This memo covers 11 crystals that contain carbon. Their elastic constant C11 and bulk modulus come from MACE-MPA-0 calculations run in MACE and are given in the table that follows. The mean atomic mass is listed for reference only. It is taken from the formula and was not calculated.

| crystal | mean atomic mass (u) | C11 (GPa) | bulk modulus (GPa) |
|---|---|---|---|
| Si4SnC5 (I-4) | 29.11 | 339 | 189 |
| MgCo3C (Pm-3m) | 42.62 | 301 | 167 |
| TaV4CN4 (P3m1) | 45.28 | 458 | 283 |
| Si8Ge7C (F-43m) | 46.57 | 101 | 68 |
| VGaGeC (P3m1) | 51.33 | 124 | 80 |
| Zr4C3N (Pm-3m) | 51.87 | 537 | 269 |
| Na6CS (P-6m2) | 22.75 | 32 | 20 |
| Ta4NbVC2N4 (P3m1) | 78.97 | 552 | 320 |
| ZnCr6GeC2 (P4/mmm) | 47.40 | 337 | 180 |
| CuSeCN (R3m) | 42.13 | 51 | 46 |
| MgSiSeC (R3m) | 35.84 | 72 | 48 |

Sorting by bulk modulus and by elastic constant C11 gives broadly similar orders, since crystals with a higher bulk modulus tend to have a higher elastic constant C11. TaV4CN4 and Zr4C3N go against this tendency. The bulk modulus of TaV4CN4 (283 GPa) is higher than that of Zr4C3N (269 GPa), yet its elastic constant C11 (458 GPa) is lower than the elastic constant C11 of Zr4C3N (537 GPa).

Whether all of these crystals can be made is not something these calculations show, and a few exist only on paper.